# Crystals of space group P6/mmm: elastic constant C33 and elastic constant C11

The table lists the elastic constant C33 and elastic constant C11 of 17 crystals of space group P6/mmm, calculated with r2SCAN in GPAW. The mean atomic mass follows from the formula of each crystal and therefore does not depend on the calculations.

| crystal | C33 (GPa) | C11 (GPa) | mean atomic mass (u) |
|---|---|---|---|
| Ti | 273.8 | 214 | 47.9 |
| Zr | 209.7 | 171 | 91.2 |
| Li2Zn | 97.1 | 64 | 26.4 |
| HfB2 | 464.8 | 622 | 66.7 |
| NbB2 | 453.2 | 610 | 38.2 |
| SrGa2 | 75.0 | 118 | 75.7 |
| VB2 | 499.8 | 707 | 24.2 |
| MoB2 | 393.6 | 617 | 39.2 |
| TaB2 | 464.4 | 621 | 67.5 |
| Ta | 451.5 | 307 | 180.9 |
| YB2 | 357.9 | 368 | 36.8 |
| WB2 | 383.7 | 635 | 68.5 |
| SrSn2 | 44.8 | 47 | 108.3 |
| Li2Pt | 246.1 | 100 | 69.7 |
| ScB2 | 390.8 | 508 | 22.2 |
| LaAl3Pd2 | 210.9 | 181 | 72.1 |
| LaAl3Ag2 | 179.1 | 155 | 72.6 |

Sorted by elastic constant C11, the crystals fall roughly into the same order by elastic constant C33. A higher elastic constant C11 usually comes with a higher elastic constant C33. WB2 and NbB2 run against this tendency. Although the elastic constant C11 of WB2 is higher, 635 GPa as against 610 GPa, its elastic constant C33 (383.7 GPa) is lower than that of NbB2 (453.2 GPa). The elastic constant C11 is highest for VB2 (707 GPa) and lowest for SrSn2 (47 GPa). Replacing one element by the element below it in the same group does not shift the elastic constant C11 in a fixed direction: VB2 707 GPa, NbB2 610 GPa, TaB2 621 GPa. Of the crystals in the table, 8 contain boron. Their mean elastic constant C11 is 586 GPa, against 151 GPa for the remaining crystals.